### Bulk modulus, density, elastic constant C11 and electron mean free path at 300 K for crystals that contain zirconium

Below are 10 crystals that contain zirconium with their bulk modulus, density, elastic constant C11 and electron mean free path at 300 K. All values are calculated: PBEsol, run in the unnamed code.

```
crystal    structure  bulk modulus (GPa)  density (g/cm³)  C11 (GPa)  electron mean free path at 300 K (nm)
ZrAl6W        P4/mmm                 128             5.70      211.7                                    6.6
ZrTaSi2         R-3m                 143             7.69      223.8                                    2.8
ZrVC2          P-6m2                 205             5.42      265.0                                    7.8
ZrNi6Si4       P-6m2                 206             7.02      307.1                                    4.8
Zr2HfN3        P-3m1                 273             9.56      483.3                                    6.1
ZrHfN2        P4/mmm                 277            10.66      487.9                                    6.1
Zr2HfC2N        P3m1                 250             8.98      497.2                                   14.5
ZrTaC2        P4/mmm                 289            10.49      548.4                                    6.3
Zr3HfCN3       Pm-3m                 266             8.81      581.1                                    7.2
Zr2HfNbN4      I-4m2                 288             9.32      635.9                                    2.9
```

There is no obvious link between the density and the electron mean free path at 300 K in these data.